The following table gathers calculated values of the formation energy, density and density of states near the Fermi level for 15 crystals that contain lanthanum. All of them come from r2SCAN calculations carried out in the unnamed code.

<table>
<tr><th>crystal</th><th>structure</th><th>formation energy (eV/atom)</th><th>density (g/cm³)</th><th>DOS within 0.2 eV of the Fermi level (states/eV per atom)</th></tr>
<tr><td>LaY</td><td>P3m1</td><td>0.012</td><td>5.379</td><td>1.494</td></tr>
<tr><td>LaCd2Ru2B</td><td>P4/mmm</td><td>-0.191</td><td>8.687</td><td>0.616</td></tr>
<tr><td>Ca3La3CdPb</td><td>R-3m</td><td>-0.275</td><td>5.390</td><td>0.988</td></tr>
<tr><td>LaIr5</td><td>P6/mmm</td><td>-0.307</td><td>17.109</td><td>1.228</td></tr>
<tr><td>La2Al3In</td><td>Pmm2</td><td>-0.539</td><td>5.154</td><td>0.505</td></tr>
<tr><td>Ba3LaPb2</td><td>Immm</td><td>-0.613</td><td>6.115</td><td>0.844</td></tr>
<tr><td>LaRuSi3</td><td>I4mm</td><td>-0.733</td><td>5.942</td><td>0.350</td></tr>
<tr><td>LaSi</td><td>Cmcm</td><td>-0.796</td><td>5.355</td><td>0.822</td></tr>
<tr><td>LaNiBP</td><td>P4/nmm</td><td>-0.798</td><td>5.978</td><td>0.303</td></tr>
<tr><td>LaSi</td><td>Pnma</td><td>-0.798</td><td>5.360</td><td>0.830</td></tr>
<tr><td>LaAl3Pt</td><td>I4mm</td><td>-0.929</td><td>6.752</td><td>0.461</td></tr>
<tr><td>KLaTi2Se6</td><td>P4/mmm</td><td>-1.433</td><td>4.958</td><td>0.246</td></tr>
<tr><td>LaSb</td><td>rock salt</td><td>-1.536</td><td>6.127</td><td>0.071</td></tr>
<tr><td>LaNbAlPbO6</td><td>F-43m</td><td>-2.797</td><td>7.721</td><td>0.535</td></tr>
<tr><td>La2PO2</td><td>I4/mmm</td><td>-2.824</td><td>5.420</td><td>0.247</td></tr>
</table>

No clear connection between the density of states near the Fermi level and the density emerges from these data. In this set, no crystal exceeds LaIr5 in density (17.109 g/cm³), and none falls below KLaTi2Se6 (4.958 g/cm³).